**Lattice parameter a and formation energy of crystals of space group P-6m2 that contain sulfur**

The table below lists the lattice parameter a and formation energy of 15 crystals of space group P-6m2 that contain sulfur, all calculated with PBE+D3(BJ) in VASP 6.6.1.

| crystal | a (Å) | formation energy (eV/atom) |
|---|---|---|
| CoCuS2 | 3.679 | −0.186 |
| NbPtMo2S8 | 3.233 | −0.728 |
| Al2SeS | 3.636 | −0.777 |
| NbW3Se4S4 | 3.244 | −0.791 |
| NbWTeS3 | 3.247 | −0.815 |
| TaNbW2Se4S4 | 3.290 | −0.867 |
| NbV3Se4S4 | 3.256 | −0.884 |
| TaSeS | 3.360 | −0.982 |
| ZrW3S8 | 3.238 | −1.011 |
| TaWMo2S8 | 3.189 | −1.020 |
| ZrW2MoS8 | 3.239 | −1.025 |
| Ti3ReS8 | 3.277 | −1.053 |
| Nb2SeS3 | 3.333 | −1.077 |
| ScNbS4 | 3.517 | −1.165 |
| ZrTiS4 | 3.433 | −1.338 |

Of the crystals in the table, CoCuS2 had the largest lattice parameter a, at 3.679 Å, and TaWMo2S8 the smallest lattice parameter a, at 3.189 Å. Comparing the formation energy with the lattice parameter a gave no clear pattern for the crystals in the table. Splitting the table gave a mean lattice parameter a of 3.241 Å for the 6 crystals that contain tungsten and of 3.414 Å for the rest.